Minimum direct gaps of crystals that contain scandium

Quantum ESPRESSO 7.5 calculations with PBE give the minimum direct gaps listed here for 15 crystals that contain scandium. Before these calculations, each structure was relaxed with PBEsol. The mean atomic mass follows directly from the composition and was not calculated.

| crystal | mean atomic mass (u) | minimum direct gap (eV) |
|---|---|---|
| ScAl2InN4 (R-3m) | 33.7 | 2.40 |
| KScSn2O6 (P4/mmm) | 41.7 | 2.28 |
| YSc4InN6 (P4mm) | 39.0 | 0.17 |
| Sc4AlN5 (I4/m) | 27.7 | 1.16 |
| ScNbO4 (P2/c) | 33.6 | 3.62 |
| Sc3Al2N5 (R-3m) | 25.9 | 1.52 |
| Sc3Al2N5 (Immm) | 25.9 | 1.11 |
| ScInO3 (R32) | 41.6 | 3.19 |
| Sc2AlN3 (Cmc2_1) | 26.5 | 0.82 |
| ScAlN2 (C2/m) | 25.0 | 2.53 |
| Sc2Al2GaN5 (Imm2) | 28.4 | 2.56 |
| Sc4AlN5 (R-3m) | 27.7 | 1.30 |
| Sc3In5N8 (Cmm2) | 51.3 | 0.96 |
| CaSc2ZrO6 (P4/mmm) | 31.7 | 1.46 |
| Sc2AlIn3N6 (Pmm2) | 45.4 | 1.18 |

ScNbO4 has the largest minimum direct gap in the table, 3.62 eV, and YSc4InN6 the smallest, 0.17 eV. The mean atomic mass does not follow the minimum direct gap in any clear way here. With almost equal minimum direct gap (1.16 eV and 1.18 eV), Sc4AlN5 (I4/m) and Sc2AlIn3N6 still differ in mean atomic mass, at 27.7 u and 45.4 u.